Calculated with PET-OMat-S in UPET, the mean nearest-neighbour distance and elastic constant C11 of 12 crystals of space group Pm-3n are summarized in the following table.

| crystal | mean nearest-neighbour distance (Å) | C11 (GPa) |
|---|---|---|
| V3Cu | 2.421 | 318.88 |
| PtMo3 | 2.576 | 398.29 |
| Hf3Ge | 2.799 | 195.56 |
| Ti3Ge | 2.597 | 192.35 |
| Ta3Ge | 2.668 | 274.21 |
| In3Au | 2.993 | 75.70 |
| OsRe3 | 2.545 | 581.64 |
| Ti3Cu | 2.570 | 226.09 |
| MgNi3O4 | 1.958 | 332.71 |
| LiTa3 | 2.657 | 262.72 |
| AgMo3 | 2.596 | 340.33 |
| Mn3Ga | 2.332 | 341.87 |

There is a clear tendency for the mean nearest-neighbour distance to be smaller in crystals whose elastic constant C11 is higher. For PtMo3 and V3Cu, the trend does not hold: the elastic constant C11 is 398.29 GPa for PtMo3 and 318.88 GPa for V3Cu, whereas the mean nearest-neighbour distance is 2.576 Å and 2.421 Å, respectively, so the mean nearest-neighbour distance of PtMo3 is larger. At 581.64 GPa, the elastic constant C11 of OsRe3 is the highest in the table. That of In3Au, 75.70 GPa, is the lowest.